## Crystals that contain sulfur: longitudinal speed of sound, density and transverse speed of sound

The table lists the longitudinal speed of sound, density and transverse speed of sound of 7 crystals that contain sulfur, as calculated with HSE06 in the unnamed plane-wave code.

<table>
<tr><th>crystal</th><th>longitudinal speed of sound (km/s)</th><th>density (g/cm³)</th><th>transverse speed of sound (km/s)</th></tr>
<tr><td>CdPb3S4 (Pm-3m)</td><td>3.78</td><td>7.13</td><td>2.11</td></tr>
<tr><td>CdS (rock salt)</td><td>4.71</td><td>5.92</td><td>2.52</td></tr>
<tr><td>Ga2CuPSeS (C222_1)</td><td>5.27</td><td>4.67</td><td>2.92</td></tr>
<tr><td>Mg2Cd2Te3S (Cm)</td><td>3.71</td><td>4.54</td><td>1.84</td></tr>
<tr><td>Ga4Cu2P2SeS3 (C2)</td><td>5.47</td><td>4.46</td><td>3.03</td></tr>
<tr><td>BeCu3S4 (P-43m)</td><td>5.66</td><td>4.09</td><td>2.84</td></tr>
<tr><td>ZnS (wurtzite)</td><td>5.45</td><td>4.05</td><td>2.90</td></tr>
</table>

Crystals with a higher longitudinal speed of sound tend to have a lower density. An exception is formed by CdS and Mg2Cd2Te3S: CdS has the higher longitudinal speed of sound (4.71 km/s against 3.71 km/s), yet its density is higher (5.92 g/cm³ against 4.54 g/cm³). Although the longitudinal speed of sound is almost equal for CdPb3S4 (3.78 km/s) and Mg2Cd2Te3S (3.71 km/s), the density differs markedly, being 7.13 g/cm³ and 4.54 g/cm³ respectively.